# Crystals of space group P4_2/mnm: lattice parameter c and maximum zone-centre phonon frequency without LO shift

Here are calculated lattice parameter c and maximum zone-centre phonon frequency without LO shift for 8 crystals of space group P4_2/mnm. The calculations were done with HSE06 in the unnamed code.

| crystal | c (Å) | max. phonon at Γ, no LO shift (cm⁻¹) |
|---|---|---|
| TiSe2 | 3.5464 | 331.48 |
| TiS2 | 3.4068 | 413.45 |
| ZrO2 | 3.2465 | 786.62 |
| MoO2 | 3.1681 | 587.88 |
| TiO2 | 2.9439 | 828.78 |
| VO2 | 2.8486 | 817.42 |
| TaO2 | 2.8477 | 705.80 |
| BeO | 2.6778 | 999.94 |

Maximum zone-centre phonon frequency without LO shift ranges from 331.48 cm⁻¹ for TiSe2 up to 999.94 cm⁻¹ for BeO. On the whole, lattice parameter c falls as maximum zone-centre phonon frequency without LO shift rises in this table, with some exceptions. TiO2 does not fit the trend. Compared with TaO2, its maximum zone-centre phonon frequency without LO shift is higher (828.78 cm⁻¹ against 705.80 cm⁻¹), while its lattice parameter c is larger (2.9439 Å against 2.8477 Å).